Calculated maximum shift of a host atom, gap between filled and empty levels and outward shift of the neighbours for point defects in crystals that contain sulfur

The following 6 point defects in crystals that contain sulfur were calculated with PBE in Quantum ESPRESSO, and the table reports their maximum shift of a host atom, gap between filled and empty levels and outward shift of the neighbours.

\begin{tabular}{lrrrrr}
\hline
crystal & crystal structure & defect & max. shift of a host atom (Å) & gap between filled and empty levels (eV) & mean outward shift of neighbours (Å) \\
\hline
ZnHgSeS & P3m1 & Zn-on-Hg antisite (site 4 of 4), cell of 48 atoms & 0.2 & 0.000 & -0.184 \\
Zn2CdS3 & P3m1 & Zn vacancy (site 1 of 4), cell of 35 atoms & 0.2 & 0.000 & -0.004 \\
WS2 & – & W-on-S antisite, sheet, cell of 36 atoms & 0.1 & 0.200 & 0.019 \\
Pb2SeS & R-3m & Se-on-S antisite, cell of 28 atoms & 0.1 & 0.431 & 0.057 \\
Cd2SeSO8 & Pm & Cd vacancy (site 2 of 2), cell of 23 atoms & 0.2 & 0.000 & 0.082 \\
Mg2BeSeS2 & P3m1 & Se-on-S antisite (next to 3 Be and 1 Mg), cell of 24 atoms & 0.1 & 2.510 & 0.088 \\
\hline
\end{tabular}

Taken as a whole, the entries with a larger maximum shift of a host atom show a smaller gap between filled and empty levels in most cases.